Point defects in crystals that contain silicon: computed distance to the site's neighbours, change in volume per atom and substitution energy

The table lists the distance to the site's neighbours, change in volume per atom and substitution energy of 8 point defects in crystals that contain silicon, which we calculate with AM05 in VASP 6.6.1.

| crystal | crystal structure | defect | mean distance to neighbours (Å) | change in volume (%) | substitution energy (eV) |
|---|---|---|---|---|---|
| SiGe2Sn | R3m | Sb-doped, cell of 28 atoms | 2.6496 | 0.48 | 0.53 |
| SiGe2 | P3m1 | Sb-doped, cell of 24 atoms | 2.6161 | 2.80 | 0.88 |
| SiGe | Cm | Al-doped, cell of 32 atoms | 2.4501 | 0.53 | 0.77 |
| TiTa2Si2 | P4/mbm | Sb-doped, cell of 30 atoms | 2.7050 | 2.23 | 2.74 |
| Si7Ge5 | R3 | Sb-doped, cell of 24 atoms | 2.6021 | 2.09 | 0.92 |
| Si3Ge4Sn | Amm2 | Sb-doped, −2% biaxial strain in the (001) plane, cell of 32 atoms | 2.6150 | 0.35 | 0.49 |
| SiGe3 | P-6m2 | In-doped, cell of 32 atoms | 2.5388 | 1.34 | 0.82 |
| CoSi2 | fluorite | Cu-doped, cell of 24 atoms | 2.3742 | 1.11 | 1.50 |

The table shows a tendency for the change in volume per atom to increase with the substitution energy. A comparison of Cu-doped CoSi2 and Sb-doped SiGe2 runs against this tendency. Cu-doped CoSi2 has the higher substitution energy of the two (1.50 eV against 0.88 eV), while its change in volume per atom (1.11 %) is smaller than that of Sb-doped SiGe2 (2.80 %). The substitution energy is highest for Sb-doped TiTa2Si2, at 2.74 eV, and lowest for Sb-doped Si3Ge4Sn, at 0.49 eV. The defects are neutral, and their energies refer to atoms exchanged with the pure elements.